The work function, surface energy and density of states near the Fermi level of 7 films with (010) faces appear in the table that follows. They come from calculations with PBE, carried out in Quantum ESPRESSO.

| crystal | crystal structure | film | work function (eV) | surface energy (J/m²) | DOS within 0.2 eV of the Fermi level (states/eV per atom) |
|---|---|---|---|---|---|
| Hf4CN3(010) | C2/m | 6.5 Å | 3.45 | 2.97 | 0.53 |
| ZrTiN(010) | Cmmm | 11.5 Å | 3.32 | 2.43 | 0.91 |
| Zr2HfAl3Ni3(010) | Amm2 | 11.9 Å | 3.72 | 2.10 | 0.69 |
| Ti5Nb(010) | Cm | 4.3 Å | 3.42 | 1.90 | 1.85 |
| TiNb2C3(010) | Immm | 8.9 Å | 3.71 | 1.42 | 0.26 |
| YVSi2(010) | Pmc2_1 | 16.1 Å | 3.18 | 1.37 | 0.73 |
| HgPd2Pt(010) | C2/m | 8.7 Å | 4.80 | 1.20 | 1.15 |

At one end of the range of work functions stands HgPd2Pt(010), with 4.80 eV. At the other end is YVSi2(010), with 3.18 eV. In this table there is no clear relation between the work function and the surface energy. The work function hardly distinguishes Hf4CN3(010) (3.45 eV) from Ti5Nb(010) (3.42 eV), yet their surface energies differ markedly, at 2.97 J/m² and 1.90 J/m².